## Table of minimum optical phonon frequency, formation energy and maximum zone-centre phonon frequency without LO shift for crystals of space group Cmmm that contain platinum

The table lists the calculated minimum optical phonon frequency, formation energy and maximum zone-centre phonon frequency without LO shift of 9 crystals of space group Cmmm that contain platinum, obtained with PET-OMat-S in UPET 0.3.1.

```
crystal,min. optical phonon at Γ (cm⁻¹),formation energy (eV/atom),"max. phonon at Γ, no LO shift (cm⁻¹)"
Al3Pt5,37.36,-0.915,357.83
Al6CoPt5,-40.51,-0.877,375.27
Al5Co2Pt3,33.19,-0.779,352.39
Fe2NiPt,113.35,-0.139,269.77
CoNiPt2,43.00,-0.094,243.55
MnNi9Pt2,78.81,-0.082,264.45
Fe9Pt2Ge,44.41,-0.079,269.70
NiCu2Pt,83.23,-0.037,260.02
NiPtRu2,65.93,0.150,231.24
```

The formation energy ranges from −0.915 eV/atom for Al3Pt5 to 0.150 eV/atom for NiPtRu2. Where the formation energy is higher, the maximum zone-centre phonon frequency without LO shift is mostly lower. One exception is Fe9Pt2Ge, whose formation energy (−0.079 eV/atom) is higher than that of CoNiPt2 (−0.094 eV/atom) while its maximum zone-centre phonon frequency without LO shift (269.70 cm⁻¹) is higher than that of CoNiPt2 (243.55 cm⁻¹). For the 3 crystals that contain aluminium, the mean formation energy is −0.857 eV/atom, compared with −0.047 eV/atom for the rest. In the table, imaginary frequencies appear with a negative sign. Such a mode means that the structure is not stable as given.